Lattice parameter a and maximum atomic spin moment for a set of crystals of space group Imma

The table below lists the lattice parameter a and maximum atomic spin moment of 13 crystals of space group Imma, calculated with PBE+U in VASP. No calculation is needed for the mean atomic mass, which is fixed by the formula of each crystal.

\begin{tabular}{lrrr}
\hline
crystal & a (Å) & max. spin moment of an atom (μB) & mean atomic mass (u) \\
\hline
Gd2InSbO7 & 7.416 & 6.84 & 60.28 \\
RbMnPtF5 & 6.605 & 4.66 & 53.81 \\
MgMnPtO4 & 6.070 & 4.55 & 48.33 \\
CsVTeO6 & 7.124 & 0.00 & 45.27 \\
CsCrAgF6 & 7.677 & 2.87 & 45.20 \\
ZnNiAg2F7 & 7.298 & 1.84 & 42.98 \\
CsMnCoF5 & 6.689 & 4.67 & 42.72 \\
Y2CrSbO7 & 7.250 & 2.96 & 42.14 \\
KCdCoF6 & 7.370 & 3.24 & 36.05 \\
RbCrNiF6 & 7.291 & 2.90 & 34.46 \\
NaZrNiO4 & 6.070 & 1.41 & 33.84 \\
LiZrFeO4 & 6.039 & 4.27 & 31.14 \\
Li2ScFeF7 & 7.613 & 3.78 & 22.52 \\
\hline
\end{tabular}

When maximum atomic spin moment is compared with lattice parameter a, no clear pattern is found for these crystals. A mean lattice parameter a of 6.455 Å is obtained for the 3 crystals that contain manganese, compared with 7.115 Å for the others. Of all entries, CsCrAgF6 has the largest lattice parameter a, at 7.677 Å, while LiZrFeO4 has the smallest lattice parameter a, at 6.039 Å.